## Calculated band gaps of crystals of space group I4_1/amd

This table gives calculated band gaps for 6 crystals of space group I4_1/amd. The method is PBEsol, and the program is GPAW with local orbitals. The mean atomic mass is not a calculated result. It follows directly from the formula.

| crystal | mean atomic mass (u) | band gap (eV) |
|---|---|---|
| NaBiS2 | 74 | 0.742 |
| ZnCu2O4 | 37 | 0.284 |
| LiFeSe2 | 55 | 0.000 |
| SnO2 | 50 | 1.330 |
| TiO2 | 27 | 1.970 |
| Si2C | 23 | 0.000 |

For the band gap, the mean is 1.195 eV over the 3 crystals that contain oxygen and 0.247 eV over all others. No clear connection between the band gap and the mean atomic mass appears among these crystals.